### Calculated mean nearest-neighbour distance and surface energy of films with (11-20) faces that contain oxygen

The following table gives mean nearest-neighbour distance and surface energy for 15 films with (11-20) faces that contain oxygen. These are calculated values, obtained with SevenNet 0.13.0 at the SevenNet-l3i5 level.

```
crystal           crystal structure   film  mean nearest-neighbour distance (Å)  surface energy (J/m²)
Cs2O(11-20)                    R-3m  8.5 Å                                 2.65                   0.18
RbScO2(11-20)              P6_3/mmc  8.2 Å                                 2.23                   0.58
KScO2(11-20)                   R-3m  9.6 Å                                 2.20                   0.81
CdO(11-20)                 wurtzite  7.2 Å                                 2.16                   0.71
LaLuY2O6(11-20)                P3m1  3.7 Å                                 2.15                   0.97
ScInO3(11-20)                   R3c  8.1 Å                                 2.07                   1.24
InGaZnO4(11-20)                 R3m  6.6 Å                                 1.96                   0.93
YAlO3(11-20)                   R-3c  7.9 Å                                 1.95                   1.20
La2CoCuO6(11-20)                R-3  5.5 Å                                 1.95                   0.51
MgZn3O4(11-20)                 P3m1  4.9 Å                                 1.93                   1.02
ScAlMgO4(11-20)                 R3m  8.1 Å                                 1.91                   1.20
ZnAlInO4(11-20)                 R3m  4.9 Å                                 1.91                   1.13
Al2CuAgO4(11-20)              P-6m2  7.3 Å                                 1.88                   1.14
AlGaO3(11-20)                   R3c  4.9 Å                                 1.85                   1.44
AlCuO2(11-20)              P6_3/mmc  4.3 Å                                 1.82                   1.33
```

- The data suggest that the surface energy is generally lower for crystals with a larger mean nearest-neighbour distance.
- This does not hold for every pair. ScInO3(11-20) has the larger mean nearest-neighbour distance (2.07 Å against 1.93 Å for MgZn3O4(11-20)), yet its surface energy is higher: 1.24 J/m² against 1.02 J/m².
- Another exception concerns LaLuY2O6(11-20) and La2CoCuO6(11-20). Although LaLuY2O6(11-20) has the larger mean nearest-neighbour distance of the two, 2.15 Å as opposed to 1.95 Å, its surface energy of 0.97 J/m² is higher than the 0.51 J/m² found for La2CoCuO6(11-20).